I calculated the maximum shift of a host atom, maximum atomic spin moment and outward shift of the neighbours of 7 point defects in crystals that contain iron with PBE in the unnamed plane-wave code, and the table below lists the results.

| crystal | crystal structure | defect | max. shift of a host atom (Å) | max. spin moment of an atom (μB) | mean outward shift of neighbours (Å) |
|---|---|---|---|---|---|
| V2MnFeO7 | C2 | O vacancy (site 4 of 4), cell of 32 atoms | 0.6 | 3.867 | 0.2 |
| SrFe2P4O14 | P-1 | Fe-on-P antisite (site 2 of 2), cell of 42 atoms | 0.5 | 3.837 | 0.1 |
| Ba2NbFeO6 | Amm2 | Ba vacancy, cell of 29 atoms | 0.5 | 3.476 | 0.0 |
| FeHgPt2 | P4/mmm | Hg vacancy, cell of 31 atoms | 0.3 | 3.167 | -0.1 |
| Fe2TeO6 | P4_2/mnm | O vacancy (site 1 of 2), cell of 35 atoms | 0.2 | 3.416 | 0.1 |
| FeNi6Os | C2/m | Ni vacancy (next to 2 Fe, 8 Ni and 2 Os), cell of 31 atoms | 0.1 | 2.973 | 0.0 |
| Fe2Ni2CuAu | Pm | Cu-on-Ni antisite (next to 2 Au, 1 Cu, 3 Fe and 6 Ni), cell of 36 atoms | 0.0 | 2.684 | 0.0 |

As a rough rule, a larger maximum shift of a host atom comes with a larger maximum atomic spin moment in these crystals. I note the Hg vacancy in FeHgPt2 as an exception. Against the O vacancy in Fe2TeO6, it has the larger maximum shift of a host atom (0.3 Å against 0.2 Å), while its maximum atomic spin moment is smaller (3.167 μB against 3.416 μB). The maximum shift of a host atom runs from 0.0 Å for the Cu-on-Ni antisite in Fe2Ni2CuAu up to 0.6 Å for the O vacancy in V2MnFeO7. Averaged over the 4 crystals that contain oxygen, the maximum shift of a host atom is 0.5 Å. For the rest it is 0.1 Å.